This table lists the densities of states near the Fermi level of 15 crystals of space group R-3m that contain nitrogen, as calculated with r2SCAN in VASP 6.6.1. Structures used here come from an earlier relaxation with PBE. The column for mean atomic mass is derived from the formula alone.

| crystal | DOS within 0.2 eV of the Fermi level (states/eV per atom) | mean atomic mass (u) |
|---|---|---|
| Ta5C2N3 | 0.372 | 97 |
| Hf5C2N3 | 0.213 | 96 |
| Hf2CN | 0.216 | 96 |
| Hf4MoN5 | 0.401 | 88 |
| ZrHf2Ti2N5 | 0.384 | 61 |
| Hf2Ti3N5 | 0.403 | 57 |
| RuMoN2 | 0.728 | 56 |
| Nb2Ru3N5 | 0.621 | 56 |
| ZrMoN2 | 0.514 | 54 |
| TiSnN2 | 0.160 | 49 |
| TiMoN2 | 0.522 | 43 |
| ZrTiN2 | 0.394 | 42 |
| Zr2Ti3N5 | 0.397 | 40 |
| Ti4CrN5 | 0.395 | 31 |
| Ti4CN3 | 0.367 | 31 |

For this set of crystals, density of states near the Fermi level and mean atomic mass vary without any clear connection. A similar density of states near the Fermi level does not imply a similar mean atomic mass: Hf4MoN5 and ZrTiN2 have 0.401 states/eV per atom and 0.394 states/eV per atom, but 88 u and 42 u.